### Results for elemental crystals, density of states near the Fermi level, volume per atom and density

What follows is a table of density of states near the Fermi level, volume per atom and density for 8 elemental crystals, computed with TM in VASP 6.6.1.

| crystal | structure | DOS within 0.2 eV of the Fermi level (states/eV per atom) | volume per atom (Å³) | density (g/cm³) |
|---|---|---|---|---|
| Sn | diamond | 0.04 | 34.35 | 5.74 |
| Cu | fcc | 0.30 | 11.27 | 9.36 |
| Cu | R-3m | 0.30 | 11.30 | 9.34 |
| Sn | I4_1/amd | 0.44 | 26.12 | 7.55 |
| Nb | Fd-3m | 1.02 | 18.53 | 8.33 |
| Ir | R-3m | 1.06 | 14.12 | 22.60 |
| Rh | fcc | 1.32 | 13.73 | 12.45 |
| Nb | bcc | 1.53 | 17.79 | 8.67 |

Of all entries, Ir shows the highest density, 22.60 g/cm³, and Sn (diamond) the lowest, 5.74 g/cm³. There is a tendency for volume per atom and density to move in opposite directions: where the volume per atom is larger, the density is usually lower. Ir goes against this: its volume per atom is larger than that of Cu (fcc) (14.12 Å³ against 11.27 Å³), yet its density is higher, 22.60 g/cm³ against 9.36 g/cm³. Density is mean atomic mass over volume per atom. For Ir the mass is 192 u, for Cu (fcc) it is 64 u, and this gap is large enough that Ir is the denser crystal despite its larger volume per atom.